Values: volume per atom, density of states near the Fermi level and formation energy of 7 crystals of three elements, obtained from r2SCAN calculations run in VASP.

| crystal | structure | volume per atom (Å³) | DOS within 0.2 eV of the Fermi level (states/eV per atom) | formation energy (eV/atom) |
|---|---|---|---|---|
| In3Cu4Sn | Pmm2 | 17.7 | 0.308 | 0.0329 |
| CoPtSi | P6_3/mmc | 12.3 | 0.548 | -0.3191 |
| Li2InCd | F-43m | 18.9 | 0.247 | -0.3625 |
| Cs4Si3Te3 | Fmm2 | 43.3 | 0.300 | -0.4750 |
| Sc2GaAg | P4/mmm | 19.5 | 0.759 | -0.4956 |
| BaRh2P2 | I4/mmm | 19.8 | 0.667 | -1.0953 |
| HfTaN2 | P-6m2 | 11.0 | 0.320 | -1.5855 |

Of all entries, Cs4Si3Te3 has the largest volume per atom, at 43.3 Å³, while HfTaN2 has the smallest, at 11.0 Å³. These data show no clear trend of formation energy with volume per atom.